The table holds 9 crystals that contain erbium. It lists their formation energy and net spin moment per atom outside the frozen 4f shells. VASP 6.6.1 was used to compute these with PBE+U. The mean atomic mass is a property of the formula. The calculations do not produce it.

| crystal | structure | formation energy (eV/atom) | mean atomic mass (u) | net moment per atom, without frozen 4f (μB) |
|---|---|---|---|---|
| Gd2ErNi | Pnma | -0.21 | 135.11 | 3.81 |
| Eu2ErSi4 | Cmcm | -0.45 | 83.36 | 2.06 |
| Gd2ErFeSi3 | Cmcm | -0.65 | 88.84 | 1.90 |
| Eu2Er4Al2Si7 | C2/m | -0.56 | 81.57 | 0.96 |
| Ba2ErNi4O8 | Cmmm | -2.08 | 53.65 | 0.47 |
| BaEr2FeO5 | I4/mcm | -3.17 | 67.52 | 0.44 |
| CaErMn2O5 | Pmc2_1 | -2.77 | 44.13 | 0.00 |
| Sr2Er2Cr4O11 | Cmmm | -2.88 | 47.04 | 0.00 |
| SrErFe4O7 | C2 | -2.23 | 45.40 | 0.00 |

Among the crystals here, 5 contain oxygen. For these, the net spin moment per atom outside the frozen 4f shells averages 0.18 μB. For all others it averages 2.18 μB. Crystals with a larger net spin moment per atom outside the frozen 4f shells mostly have a higher mean atomic mass as well. This is a tendency, not a strict rule. Eu2ErSi4 and Gd2ErFeSi3 go against this tendency. Eu2ErSi4 has the larger net spin moment per atom outside the frozen 4f shells, 2.06 μB against 1.90 μB. Yet its mean atomic mass is lower, 83.36 u against 88.84 u.